For 11 crystals that contain iron, the maximum atomic spin moment, volume per atom and density are given in the following table. The values were obtained from calculations with PBEsol in Quantum ESPRESSO 7.5.

\begin{tabular}{lrrrr}
\hline
crystal & structure & max. spin moment of an atom (μB) & volume per atom (Å³) & density (g/cm³) \\
\hline
LaFeO3 & P3m1 & 3.52 & 13.200 & 6.1 \\
Ti2FeCo & Heusler & 0.76 & 12.559 & 7.0 \\
Fe3Si & Cu3Au type & 2.10 & 10.939 & 7.4 \\
ZrFe2 & cubic Laves & 1.82 & 13.864 & 8.1 \\
Mn2FeCo & P4/mmm & 2.21 & 10.828 & 8.6 \\
Fe3Co2Ni7 & P-4m2 & 2.79 & 10.594 & 9.1 \\
Fe3Pd & Cu3Au type & 2.73 & 12.385 & 9.2 \\
MnFeCoSn & F-43m & 2.81 & 12.708 & 9.4 \\
Fe2Co3Ni3Pd & P31m & 2.62 & 11.148 & 9.4 \\
FeNi2Rh & F-43m & 2.92 & 11.722 & 9.8 \\
Ti4FeNiIr2 & R-3m & 0.88 & 13.790 & 10.4 \\
\hline
\end{tabular}

No clear relation between maximum atomic spin moment and volume per atom can be seen in this table. Of all crystals in the table, LaFeO3 has the largest maximum atomic spin moment, 3.52 μB, while Ti2FeCo has the smallest maximum atomic spin moment, 0.76 μB.